# Table of ionisation energy and minimum direct gap for films with (100) faces

Listed below are 9 films with (100) faces with their ionisation energy and minimum direct gap, calculated in CP2K 2026.2 at the PBE+D3(BJ) level. Structural relaxation was done in advance, with r2SCAN.

| crystal | crystal structure | film | ionisation energy (eV) | minimum direct gap (eV) |
|---|---|---|---|---|
| Mg2Ge3O8(100) | C2/m | 9.7 Å | 5.46 | 3.43 |
| GaAlN2(100) | P-4m2 | 11.0 Å | 5.58 | 2.29 |
| Al4GaP5(100) | Imm2 | 7.8 Å | 5.70 | 1.50 |
| SrBiClO2(100) | Cmcm | 11.4 Å | 5.82 | 1.50 |
| AlGa2N3(100) | Imm2 | 4.7 Å | 5.32 | 1.49 |
| Ca4P2O(100) | I4/mmm | 4.5 Å | 3.10 | 1.31 |
| BaCdPF(100) | P4/nmm | 8.7 Å | 3.60 | 1.14 |
| AlGa2Sb2As(100) | Imm2 | 4.3 Å | 4.95 | 0.86 |
| AlGa4As5(100) | Imm2 | 6.0 Å | 4.95 | 0.60 |

In the table, the minimum direct gap of Mg2Ge3O8(100) (3.43 eV) is the largest, and that of AlGa4As5(100) (0.60 eV) the smallest. The minimum direct gap and the ionisation energy tend to rise together: where the minimum direct gap is larger, the ionisation energy is mostly higher as well. Mg2Ge3O8(100) and SrBiClO2(100) depart from this tendency. The minimum direct gap of Mg2Ge3O8(100) is larger (3.43 eV against 1.50 eV), but its ionisation energy is lower (5.46 eV against 5.82 eV). Averaged over the 3 crystals that contain oxygen, the minimum direct gap is 2.08 eV. For the remaining crystals it is 1.31 eV.